### Comparing point defects in crystals that contain iridium by change in volume per atom and distance to the site's neighbours

For each of 8 point defects in crystals that contain iridium, the table gives the change in volume per atom and distance to the site's neighbours, computed with SevenNet-0 using the SevenNet code.

| crystal | crystal structure | defect | change in volume (%) | mean distance to neighbours (Å) |
|---|---|---|---|---|
| PtIrO4 | P-42_1m | N-doped, cell of 24 atoms | 0.1 | 1.94 |
| IrO2 | P4_2/mnm | Re-doped, cell of 24 atoms | 0.5 | 1.95 |
| IrRu3O8 | R-3 | Cl-doped, cell of 24 atoms | 4.0 | 2.22 |
| Al4Co3Ir | P4/mmm | 16.7% Mn | 0.8 | 2.51 |
| Ni5Pt2IrSi4 | P3m1 | 6.67% Ag | 2.3 | 2.71 |
| Ir | fcc | 12.5% Co | −2.6 | 2.72 |
| Ir5Ru3 | Amm2 | 16.7% Cu | −0.6 | 2.73 |
| PtIrSi2 | P2_1/m | Ag-doped, cell of 32 atoms | 1.2 | 2.78 |

As far as this table goes, the distance to the site's neighbours and the change in volume per atom seem to be unrelated. Although Ni5Pt2IrSi4 with 6.67% Ag and Ir with 12.5% Co barely differ in distance to the site's neighbours (2.71 Å and 2.72 Å), their change in volume per atom is clearly different (2.3 % and −2.6 %).